## Crystals that contain bismuth: band gap, formation energy, volume per atom and density

We calculated the band gap, formation energy, volume per atom and density of 9 crystals that contain bismuth with r2SCAN+rVV10, using the unnamed plane-wave code, and collected the results in the table below.

| crystal | structure | band gap (eV) | formation energy (eV/atom) | volume per atom (Å³) | density (g/cm³) |
|---|---|---|---|---|---|
| LiBiBr2Cl2 | Cmmm | 2.990 | -1.396 | 28.287 | 4.37 |
| KGe2BiO6 | I-42m | 1.764 | -1.665 | 10.810 | 7.52 |
| NiCu2Bi | Heusler | 0.000 | 0.368 | 14.872 | 11.02 |
| NbPb2BiO6 | Amm2 | 1.855 | -1.820 | 16.517 | 8.17 |
| BiSb5Te6Se3 | Cm | 0.229 | -0.221 | 31.334 | 6.43 |
| Y2Bi2NCl | P3m1 | 0.000 | -0.903 | 24.539 | 7.28 |
| Ba2TaBiO6 | R-3 | 2.857 | -2.837 | 15.616 | 8.09 |
| ZrTiCo2Bi2 | P-4m2 | 1.049 | -0.361 | 18.644 | 10.02 |
| GeBi2Se4 | R3m | 0.289 | -0.330 | 27.764 | 6.89 |

Where the band gap is larger, the formation energy is usually lower. The tendency does not hold for LiBiBr2Cl2 and NbPb2BiO6. With 2.990 eV, LiBiBr2Cl2 has a larger band gap than NbPb2BiO6 (1.855 eV), while its formation energy, -1.396 eV/atom, is higher than that of NbPb2BiO6 (-1.820 eV/atom). The 3 crystals that contain oxygen have a mean band gap of 2.159 eV, the rest one of 0.760 eV. Keep in mind that some of these crystals have only been described on paper. The calculations do not tell us whether all of them can be made.